We calculated the mean nearest-neighbour distance and Debye temperature of 11 crystals of the CsCl type with optB88-vdW. The calculations were run in SIESTA, and the results are collected in the table below. The mean atomic mass needs no calculation of this kind, since it is fixed by the formula of each crystal.

```
crystal  mean atomic mass (u)  mean nearest-neighbour distance (Å)  elastic Debye temperature (K)
FeCo                       57                                2.464                          458.5
AlCo                       43                                2.479                          602.4
AlNi                       43                                2.515                          503.6
AlRu                       64                                2.616                          502.5
NiSn                       89                                2.769                          149.1
MgAg                       66                                2.877                          285.6
LiMg                       16                                2.971                          474.6
LaAg                      123                                3.287                          170.4
LaCd                      126                                3.378                          176.8
LaMg                       82                                3.416                          232.3
LaIn                      127                                3.428                          178.6
```

Among these crystals the Debye temperature is highest for AlCo and lowest for NiSn, with values of 602.4 K and 149.1 K. As a rule, crystals with a higher Debye temperature have a lower mean atomic mass, though the tendency is not strict.

Compare LaIn with NiSn: the Debye temperature of LaIn is higher (178.6 K against 149.1 K), while its mean atomic mass is higher (127 u against 89 u). This runs against the tendency. Averaged over the 3 crystals that contain aluminium, the Debye temperature is 536.2 K, compared with 265.7 K for the rest.